Results for crystals with the rock-salt structure: density and volume per atom

The table below lists the density and volume per atom of 12 crystals with the rock-salt structure, calculated with r2SCAN+D4 in VASP 6.6.1. The column for mean atomic mass came from the formula alone, not from the calculations.

| crystal | mean atomic mass (u) | density (g/cm³) | volume per atom (Å³) |
|---|---|---|---|
| LiF | 12.97 | 2.77 | 7.79 |
| AlN | 20.49 | 4.18 | 8.14 |
| KF | 29.05 | 2.58 | 18.67 |
| TiC | 29.94 | 4.92 | 10.10 |
| TiN | 30.94 | 5.44 | 9.45 |
| NiO | 37.35 | 6.81 | 9.11 |
| NdN | 79.12 | 7.93 | 16.56 |
| RbBr | 82.69 | 3.35 | 41.05 |
| EuS | 92.01 | 6.16 | 24.80 |
| YTe | 108.25 | 6.19 | 29.03 |
| PbS | 119.63 | 7.54 | 26.35 |
| PbTe | 167.40 | 8.08 | 34.40 |

- Crystals with a higher mean atomic mass mostly had a larger volume per atom as well, though not in every case.
- NiO and KF went against the tendency. The mean atomic mass was higher for NiO (37.35 u) than for KF (29.05 u), while the volume per atom of NiO (9.11 Å³) was smaller than that of KF (18.67 Å³).
- Taking only the 3 crystals that contain nitrogen gave a mean volume per atom of 11.38 Å³. The other crystals averaged 22.37 Å³.
- The volume per atom ranged from 7.79 Å³ for LiF to 41.05 Å³ for RbBr.